The maximum shift of a host atom, outward shift of the neighbours and defect formation energy of 7 point defects in crystals that contain antimony were calculated with PBE+D4, using CP2K, and are collected in the table.

| crystal | crystal structure | defect | max. shift of a host atom (Å) | mean outward shift of neighbours (Å) | defect formation energy (eV) |
|---|---|---|---|---|---|
| AlGaInSb3 | P3m1 | Al vacancy, cell of 23 atoms | 1.88 | −0.5 | 1.6 |
| InSb3S6 | R3m | S vacancy (site 1 of 6), cell of 29 atoms | 0.15 | −0.1 | 1.5 |
| BiSb3Te6 | Cm | Sb vacancy (site 2 of 3), cell of 29 atoms | 0.31 | −0.1 | 1.3 |
| AlIn3SbN3 | Pmm2 | Al-on-Sb antisite, cell of 32 atoms | 0.47 | −0.1 | 0.3 |
| Al3Ga3Sb5P | P3m1 | Al vacancy (site 1 of 3), cell of 35 atoms | 0.73 | −0.1 | 3.0 |
| LiSbSe2 | R-3m | Se vacancy, cell of 27 atoms | 0.23 | 0.0 | 1.9 |
| AlGaIn2Sb4 | P3m1 | Sb-on-Ga antisite, cell of 32 atoms | 0.27 | 0.2 | 1.4 |

The extremes of defect formation energy are the Al vacancy in Al3Ga3Sb5P with 3.0 eV and the Al-on-Sb antisite in AlIn3SbN3 with 0.3 eV. No clear link between the defect formation energy and the maximum shift of a host atom can be seen here.